Each row is one of 9 films with (101) faces, and the columns give its mean nearest-neighbour distance and surface energy as calculated with PET-MAD-S 1.6 using UPET.

```
crystal        crystal structure    film  mean nearest-neighbour distance (Å)  surface energy (J/m²)
Ta2Co(101)                I4/mcm   9.7 Å                                2.501                  2.985
Th2Ag(101)                I4/mcm   4.5 Å                                3.095                  1.226
Ta2Ni(101)                I4/mcm   9.4 Å                                2.515                  2.998
AlPt3(101)                I4/mcm   4.5 Å                                2.577                  1.730
Th2Al(101)                I4/mcm  13.5 Å                                3.062                  1.258
PdPt(101)                 P4/mmm   9.1 Å                                2.733                  1.631
In2Ag(101)                I4/mcm   6.5 Å                                2.852                  0.577
SrCo2Ge2(101)             I4/mmm   3.7 Å                                2.387                  1.312
Zr2Si(101)                I4/mcm   6.2 Å                                2.730                  2.031
```

Among these crystals, SrCo2Ge2(101) has the smallest mean nearest-neighbour distance (2.387 Å) and Th2Ag(101) the largest (3.095 Å). Where the surface energy is higher, the mean nearest-neighbour distance is usually smaller. An exception is Zr2Si(101): its surface energy is higher than that of SrCo2Ge2(101) (2.031 J/m² against 1.312 J/m²), yet its mean nearest-neighbour distance is larger (2.730 Å against 2.387 Å).